Listed: lattice parameter c, mean nearest-neighbour distance and band gap of 12 crystals with the wurtzite structure. All values were calculated with rSCAN in GPAW 26.7.0.

```
crystal  c (Å)  mean nearest-neighbour distance (Å)  band gap (eV)
MgTe      7.46                               2.7997            3.1
LiI       7.40                               2.7848            4.9
HgS       6.86                               2.5719            0.0
AlAs      6.59                               2.4566            2.1
ZnSe      6.56                               2.4482            1.9
SiGe      6.46                               2.4003            0.7
LiCl      6.24                               2.3719            6.6
SnC       5.82                               2.1765            1.3
GeC       5.30                               1.9753            2.7
MgO       5.03                               1.9696            4.2
ZnO       5.21                               1.9680            1.3
SiC       5.05                               1.8837            2.7
```

- As a rule, the lattice parameter c rises with the mean nearest-neighbour distance in this table.
- MgO and ZnO run against this. MgO has the larger mean nearest-neighbour distance (1.9696 Å against 1.9680 Å), but its lattice parameter c, 5.03 Å, is smaller than the 5.21 Å of ZnO.
- Of all entries, the mean nearest-neighbour distance is largest for MgTe, at 2.7997 Å, and smallest for SiC, at 1.8837 Å.
- A steady rise in the mean nearest-neighbour distance is found down the group in SiC 1.8837 Å, GeC 1.9753 Å, SnC 2.1765 Å.